### Bismuth-doped crystals: calculated substitution energy and distance to the site's neighbours

Here I report calculated substitution energy and distance to the site's neighbours for 12 bismuth-doped crystals. All values come from r2SCAN calculations carried out in the unnamed code.

| crystal | crystal structure | defect | substitution energy (eV) | mean distance to neighbours (Å) |
|---|---|---|---|---|
| Ta2O5 | C2/c | Bi-doped, cell of 28 atoms | 8.332 | 2.0875 |
| SiGeSnN4 | Pm | Bi-doped, cell of 28 atoms | 3.340 | 2.1365 |
| CaTiO3 | Pnma | Bi-doped, cell of 40 atoms | 8.662 | 2.1643 |
| SrZrO3 | Pnma | Bi-doped, cell of 40 atoms | 8.757 | 2.2049 |
| SrSc2O4 | Cmcm | Bi-doped, cell of 42 atoms | 7.164 | 2.3390 |
| AlAs | zinc blende | Bi-doped, cell of 54 atoms | 1.773 | 2.6405 |
| Si3GeC2 | Cmc2_1 | Bi-doped, cell of 24 atoms | 2.448 | 2.6713 |
| Si2Ge2SnC | Cm | Bi-doped, cell of 36 atoms | 0.184 | 2.6981 |
| ZnS | R3m | Bi-doped, cell of 30 atoms | 3.449 | 2.7776 |
| CdHgTeSe | R3m | Bi-doped, cell of 28 atoms | 2.117 | 2.8242 |
| Ti2Sn | P6_3/mmc | Bi-doped, cell of 36 atoms | 0.939 | 2.9621 |
| Al | fcc | Bi-doped, cell of 36 atoms | 2.029 | 2.9835 |

As a rule, though not without exceptions, the crystals with a higher substitution energy are those whose distance to the site's neighbours is smaller. An exception: Bi-doped ZnS has a higher substitution energy than Bi-doped AlAs (3.449 eV against 1.773 eV), yet its distance to the site's neighbours of 2.7776 Å is larger than the 2.6405 Å of Bi-doped AlAs. Averaged over the 4 crystals that contain oxygen, the substitution energy is 8.229 eV. The remaining crystals average 2.035 eV. I consider neutral defects only, with energies taken relative to the pure elements as the reservoirs for exchanged atoms.